**Calculated lattice parameter a, formation energy and density of crystals of space group P3m1 that contain sulfur**

The lattice parameter a, formation energy and density reported here for 12 crystals of space group P3m1 that contain sulfur are calculated values. I obtained them with PBE+D3(BJ), as implemented in GPAW 26.7.0, and list them in the table. Unlike the other columns, the mean atomic mass is not a result of the calculations but is fixed by the formula.

| crystal | a (Å) | formation energy (eV/atom) | mean atomic mass (u) | density (g/cm³) |
|---|---|---|---|---|
| Re2TeS3 | 3.218 | −0.2569 | 99.37 | 8.9 |
| Mo2Se3S | 3.243 | −0.7618 | 76.81 | 6.7 |
| NbMo3Se4S4 | 3.247 | −0.8767 | 68.74 | 6.1 |
| Re2Mo2TeSe5S2 | 3.266 | −0.4056 | 95.91 | 8.3 |
| Nb3WSeS7 | 3.275 | −1.0714 | 63.83 | 5.7 |
| HfWSe2S2 | 3.386 | −0.9665 | 97.40 | 7.9 |
| Ti2VSe4S2 | 3.391 | −1.0659 | 58.52 | 5.1 |
| WSnSe3S | 3.430 | −0.2888 | 95.25 | 7.3 |
| VSbS4 | 3.472 | −0.5120 | 50.16 | 4.2 |
| Pt5Te4Se5S | 3.876 | −0.3657 | 127.51 | 10.1 |
| Pt2Te3S | 3.950 | −0.3768 | 134.17 | 10.1 |
| In2Ag2HgS5 | 4.086 | −0.2355 | 80.63 | 5.2 |

On the whole, the mean atomic mass rises with the density: where the density is higher, the mean atomic mass is mostly higher too. I find a departure from this tendency in NbMo3Se4S4 and In2Ag2HgS5. The density is 6.1 g/cm³ for NbMo3Se4S4 and 5.2 g/cm³ for In2Ag2HgS5, so it is higher for NbMo3Se4S4, yet the mean atomic mass of NbMo3Se4S4, 68.74 u, is lower than the 80.63 u of In2Ag2HgS5. In2Ag2HgS5 has heavier atoms than NbMo3Se4S4 and is nevertheless less dense. This is because each atom of In2Ag2HgS5 occupies 25.79 Å³, compared with 18.78 Å³ in NbMo3Se4S4, which more than offsets the higher mass. I find a mean density of 9.3 g/cm³ for the 4 crystals that contain tellurium, and of 6.0 g/cm³ for the rest.